Below are the electron affinity and band gap for 12 films with (001) faces. All values come from WC calculations that I ran in Quantum ESPRESSO. All structures used here had already been relaxed with PBEsol.

| crystal | crystal structure | film | electron affinity (eV) | band gap (eV) |
|---|---|---|---|---|
| GeO2(001) | – | 7 Å, Ge at the surface | 6.4 | 0.59 |
| SiGe2Br(001) | – | 10 Å, H-capped, Br at the surface | 4.8 | 0.59 |
| TiO2(001) | I4_1/amd | 12.0 Å | 4.8 | 1.41 |
| MgWO4(001) | P2/c | 9.9 Å | 4.0 | 3.20 |
| Si(001) | diamond | 9.5 Å, H-capped | 3.9 | 1.18 |
| ZrTiO4(001) | P2/c | 10.2 Å | 3.8 | 2.32 |
| SiGe2H(001) | – | 10 Å, H-capped, H at the surface | 3.7 | 0.83 |
| YNbO4(001) | P2/c | 10.5 Å | 3.7 | 3.51 |
| ZrO2(001) | P2_1/c | 10.4 Å | 3.5 | 3.56 |
| Ba2PbO4(001) | I4/mmm | 19.9 Å | 2.7 | 1.33 |
| HfO2(001) | rutile | 6.4 Å | 2.2 | 4.23 |
| RbF(001) | rock salt | 16.8 Å | 0.8 | 4.98 |

I find the largest electron affinity for GeO2(001), 6.4 eV, and the smallest electron affinity for RbF(001), 0.8 eV. I see a tendency for the band gap to run against the electron affinity: where the electron affinity is larger, the band gap is mostly smaller. Not every crystal fits. Compared with SiGe2H(001), MgWO4(001) has a larger electron affinity (4.0 eV versus 3.7 eV) but a larger band gap (3.20 eV versus 0.83 eV). I split the table into the 3 crystals that contain germanium and the remainder. The mean electron affinity is 5.0 eV in the first group and 3.3 eV in the second.